For this part of the work we calculated the density and volume per atom of 12 crystals of space group Pm that contain carbon, using PBEsol as implemented in the unnamed code, and the results are collected in the table below. The mean atomic mass in the table is not a result of the calculations but follows directly from the formula.

| crystal | density (g/cm³) | volume per atom (Å³) | mean atomic mass (u) |
|---|---|---|---|
| Sn3C | 6.2 | 24.5 | 92 |
| ScRh6Te2C2 | 9.4 | 15.1 | 86 |
| Ta4Nb3MoC6 | 11.6 | 12.0 | 84 |
| Ta2NbCN2 | 11.9 | 11.5 | 82 |
| Si4Ge3SnPb3C5 | 6.6 | 17.8 | 71 |
| Si4Ge3Sn3PbC5 | 5.7 | 17.2 | 60 |
| Ag2SeC2SN2 | 3.4 | 23.0 | 47 |
| Si5GeSnC5 | 4.3 | 12.6 | 33 |
| Si7PbC8 | 4.7 | 11.2 | 31 |
| Si5SnC6 | 4.1 | 11.2 | 28 |
| Si7SnC8 | 3.9 | 11.0 | 26 |
| Si7GeC8 | 3.6 | 10.5 | 23 |

Among these crystals, Ta2NbCN2 has the highest density, at 11.9 g/cm³, while Ag2SeC2SN2 has the lowest, at 3.4 g/cm³. The table suggests that a higher density goes, more often than not, with a higher mean atomic mass.

The comparison between Ta2NbCN2 and Sn3C runs the other way. Although the density of Ta2NbCN2 is higher, at 11.9 g/cm³ against 6.2 g/cm³, its mean atomic mass is lower, at 82 u against 92 u. The comparison between Sn3C and Ta2NbCN2 is decided by the space each atom occupies. The atoms of Sn3C are heavier, but with a volume per atom of 24.5 Å³ against 11.5 Å³ they are spread out enough that Sn3C ends up the less dense crystal, since density is the mean atomic mass divided by the volume per atom.